This table gives calculated values of band gaps for 9 crystals of three elements. The calculations were done with r2SCAN in VASP. Note for beginners: the structures were not relaxed with the same method. That step was done beforehand with PBEsol. The mean atomic mass is fixed by the formula alone, so it does not depend on the calculations.

| crystal | structure | mean atomic mass (u) | band gap (eV) |
|---|---|---|---|
| YScO3 | R3c | 36.4 | 5.185 |
| Sc2InN3 | P-3m1 | 41.1 | 1.427 |
| Zr3Ge3N8 | R3 | 43.1 | 2.640 |
| Sr2WO5 | C2/m | 54.9 | 3.154 |
| Cd3SO2 | P-3m1 | 66.9 | 0.000 |
| TiPbS3 | P4mm | 70.2 | 0.369 |
| Co2RhRu | P4/mmm | 80.5 | 0.000 |
| PdPtSi2 | Pmn2_1 | 89.4 | 0.000 |
| AlAuSn2 | P-3m1 | 115.3 | 0.000 |

- If we pick out the 3 crystals that contain oxygen, their average band gap is 2.780 eV. For the others, it is 0.739 eV.
- The band gap and the mean atomic mass tend to move in opposite directions in this table, although not without exception.
- Not every pair follows this. The mean atomic mass of Sr2WO5 (54.9 u) is higher than that of Sc2InN3 (41.1 u), even though Sr2WO5 has a larger band gap, 3.154 eV against 1.427 eV.